Each row is one of 9 crystals of space group Ibam. The columns give minimum direct gap, lattice parameter b and mean nearest-neighbour distance. Every value was calculated with PBE, using GPAW 26.7.0.

```
crystal  minimum direct gap (eV)   b (Å)  mean nearest-neighbour distance (Å)
Sr2HgP2                    0.587  12.368                                 2.87
Ba2I2O                     3.256  14.028                                 2.98
Ba2SI2                     2.753  13.482                                 3.21
Sr2CdP2                    1.035  12.333                                 2.84
LiGaSe2                    2.470  11.139                                 2.51
KAuTe5                     0.536  12.453                                 2.84
Sr2ZnP2                    1.090  12.526                                 2.74
KAuS5                      1.756  11.017                                 2.31
Ba2SeI2                    2.646  13.333                                 3.27
```

The largest mean nearest-neighbour distance belongs to Ba2SeI2, at 3.27 Å. The smallest belongs to KAuS5, at 2.31 Å. The trend is positive. A larger lattice parameter b usually comes with a larger mean nearest-neighbour distance. Ba2I2O and Ba2SeI2 form an exception. Ba2I2O has a larger lattice parameter b (14.028 Å against 13.333 Å). Its mean nearest-neighbour distance is smaller all the same (2.98 Å against 3.27 Å).